Here we collect 6 crystals of space group P-6m2 that contain phosphorus and list their formation energy and lattice parameter c. All values were calculated with LDA, using the unnamed plane-wave code.

| crystal | formation energy (eV/atom) | c (Å) |
|---|---|---|
| Y2GaP3 | −0.914 | 9.684 |
| Sc2GaP3 | −0.902 | 9.114 |
| Lu2GaP3 | −0.890 | 9.431 |
| Ti2GaP3 | −0.738 | 8.984 |
| AlBPN | −0.553 | 6.566 |
| B2PN | 0.085 | 6.540 |

Of all the crystals listed, B2PN has the highest formation energy (0.085 eV/atom) and Y2GaP3 the lowest (−0.914 eV/atom). Compare lattice parameter c and formation energy and you find that the larger the lattice parameter c, the lower the formation energy, in most but not all cases. A counterexample is Lu2GaP3, which has a larger lattice parameter c than Sc2GaP3 (9.431 Å against 9.114 Å) and still a formation energy that is higher (−0.890 eV/atom against −0.902 eV/atom). With 6.566 Å and 6.540 Å, AlBPN and B2PN are almost equal in lattice parameter c, yet the formation energy is −0.553 eV/atom for AlBPN and 0.085 eV/atom for B2PN.